Calculated substitution energy and distance to the site's neighbours of selenium-doped crystals

Listed below are 11 selenium-doped crystals, each with its substitution energy and distance to the site's neighbours as calculated with MACE-MPA-0 in MACE.

```
crystal    crystal structure                                                                defect  substitution energy (eV)  mean distance to neighbours (Å)
Ca2Ta2O7               Fd-3m                                            Se-doped, cell of 44 atoms                       6.3                             2.46
ScAlN2                  R-3m                                            Se-doped, cell of 28 atoms                       3.5                             2.42
CuPN2                  I-42d                                            Se-doped, cell of 40 atoms                       2.9                             2.20
NaBr               rock salt                                            Se-doped, cell of 32 atoms                       2.4                             2.88
Ge4P2BrCl                  –                                     Se-doped, sheet, cell of 32 atoms                       0.8                             2.48
Al2CdS4               spinel                                            Se-doped, cell of 28 atoms                       0.4                             2.54
ZnS              zinc blende                                            Se-doped, cell of 32 atoms                       0.3                             2.45
As                         –                                     Se-doped, sheet, cell of 32 atoms                       0.1                             2.57
Ga3As2P                 P3m1  Se-doped, +0.5% biaxial strain in the (0001) plane, cell of 24 atoms                      -0.1                             2.59
Bi3SbTe6                   –                                     Se-doped, sheet, cell of 20 atoms                      -0.2                             3.17
AlGa3Sb4                P3m1                                            Se-doped, cell of 32 atoms                      -0.3                             2.66
```

Between Se-doped AlGa3Sb4 and Se-doped Ca2Ta2O7 lies the full spread in substitution energy, from -0.3 eV to 6.3 eV. As a rule, the distance to the site's neighbours tends to be smaller where the substitution energy is higher. An exception appears with Se-doped NaBr and Se-doped ZnS. Although Se-doped NaBr has the higher substitution energy (2.4 eV against 0.3 eV), its distance to the site's neighbours of 2.88 Å is larger than the 2.45 Å of Se-doped ZnS.

All defects considered here are neutral, with energies given for atoms exchanged with the pure elements.